Table of formation energy, maximum atomic spin moment and mean nearest-neighbour distance for crystals that contain yttrium

For 10 crystals that contain yttrium, the formation energy, maximum atomic spin moment and mean nearest-neighbour distance were calculated with PBEsol using VASP. The results are given in the table below.

<table>
<tr><th>crystal</th><th>formation energy (eV/atom)</th><th>max. spin moment of an atom (μB)</th><th>mean nearest-neighbour distance (Å)</th></tr>
<tr><td>ErYV2O8 (I-4)</td><td>−3.04</td><td>2.87</td><td>1.828</td></tr>
<tr><td>YTiAl2O6 (R3)</td><td>−3.11</td><td>0.75</td><td>1.952</td></tr>
<tr><td>YTiTa2O8 (C2)</td><td>−3.07</td><td>0.82</td><td>1.960</td></tr>
<tr><td>Sr2YFeO6 (Fm-3m)</td><td>−2.57</td><td>2.32</td><td>2.070</td></tr>
<tr><td>YNi5 (P6/mmm)</td><td>−0.32</td><td>0.33</td><td>2.458</td></tr>
<tr><td>YFePt4 (P-6m2)</td><td>−0.52</td><td>2.65</td><td>2.682</td></tr>
<tr><td>GdYPt2Sn2 (R3m)</td><td>−1.03</td><td>6.87</td><td>2.839</td></tr>
<tr><td>Y2MnFePb2 (P-4m2)</td><td>−0.12</td><td>3.41</td><td>2.889</td></tr>
<tr><td>ErYInCd (F-43m)</td><td>−0.50</td><td>2.43</td><td>3.209</td></tr>
<tr><td>SmY (P4/mmm)</td><td>0.04</td><td>5.60</td><td>3.523</td></tr>
</table>

Of the crystals in the table, SmY had the highest formation energy (0.04 eV/atom) and YTiAl2O6 the lowest formation energy (−3.11 eV/atom). The mean nearest-neighbour distance tended to be larger where the formation energy was higher, with some exceptions. For YNi5 and GdYPt2Sn2, the relation was reversed: YNi5 had the higher formation energy (−0.32 eV/atom, compared with −1.03 eV/atom), yet its mean nearest-neighbour distance (2.458 Å) was smaller than that of GdYPt2Sn2 (2.839 Å). Averaged over the 4 crystals that contain oxygen, the formation energy was −2.95 eV/atom, whereas the average over the rest was −0.41 eV/atom.